## Calculated values of lattice parameter a and formation energy for crystals of space group Pmm2 that contain nitrogen

Here we gather the calculated lattice parameter a and formation energy of 12 crystals of space group Pmm2 that contain nitrogen. Every value was obtained with PBE+D3(BJ) using Quantum ESPRESSO 7.5. Whether all of these crystals can be made is not something calculations of this kind can show, and a number of them exist only on paper.

| crystal | a (Å) | formation energy (eV/atom) |
|---|---|---|
| GaB3PN3 | 2.81 | −0.35 |
| AlB3N4 | 2.64 | −0.84 |
| AlGaP2N4 | 3.35 | 0.02 |
| B7SbN8 | 2.62 | −0.31 |
| AlB7N8 | 2.58 | −1.01 |
| AlGaIn2N4 | 3.56 | −0.17 |
| AlGaB2N4 | 2.94 | −0.19 |
| B3SbN4 | 2.64 | −0.04 |
| InB3P2N2 | 3.11 | 0.26 |
| InB3PN3 | 2.85 | −0.07 |
| GaB3P2N2 | 3.03 | −0.03 |
| AlB3P2N2 | 3.02 | −0.17 |

AlGaIn2N4 stands out with a lattice parameter a of 3.56 Å, the largest in the table, while the lattice parameter a of AlB7N8, at 2.58 Å, is the smallest. Crystals with a larger lattice parameter a tend to have a higher formation energy as well, although this is a tendency rather than a strict rule. Compare AlGaB2N4 with B3SbN4: AlGaB2N4 has the larger lattice parameter a, 2.94 Å against 2.64 Å, while its formation energy of −0.19 eV/atom is lower than the −0.04 eV/atom of B3SbN4. Along AlB3P2N2 3.02 Å, GaB3P2N2 3.03 Å, InB3P2N2 3.11 Å, where only one element changes down its group, the lattice parameter a increases from each crystal to the next.